## Computed ionisation energy, electron affinity and band gap in films with (110) faces

Here are the ionisation energy, electron affinity and band gap I got for 8 films with (110) faces. All values were calculated in VASP with BLYP. I used structures that had been relaxed beforehand with PBEsol.

```
crystal,crystal structure,film,ionisation energy (eV),electron affinity (eV),band gap (eV)
BeSnP2(110),I-42d,9.5 Å,5.02,4.458,0.565
HfPtSn2Te8(110),–,"11 Å, Hf at the surface",4.62,4.314,0.302
Al2AsP(110),–,"8 Å, P at the surface",5.31,3.946,1.367
ScPdSb(110),half-Heusler,4.4 Å,3.72,3.254,0.470
Al2SbAs(110),–,"8 Å, Sb at the surface",4.49,3.844,0.646
GaAlN2(110),P4/mmm,18.6 Å,4.22,3.505,0.716
Ge(110),Ia-3,"7.4 Å, H-capped",4.29,3.766,0.521
AlAs(110),–,"8 Å, As at the surface",5.16,3.884,1.271
```

The ionisation energy ranged from 3.72 eV for ScPdSb(110) up to 5.31 eV for Al2AsP(110). There was a general tendency for a larger electron affinity to go with a higher ionisation energy.

BeSnP2(110) and Al2AsP(110) did not fit this. The electron affinity of BeSnP2(110) was larger (4.458 eV against 3.946 eV), but its ionisation energy was lower, 5.02 eV against 5.31 eV. Another exception was HfPtSn2Te8(110). Its electron affinity of 4.314 eV was larger than the 3.884 eV of AlAs(110), but its ionisation energy, 4.62 eV, was lower than the 5.16 eV of AlAs(110). Taking only the 3 crystals that contain arsenic, I got a mean ionisation energy of 4.99 eV. The others gave a mean of 4.37 eV.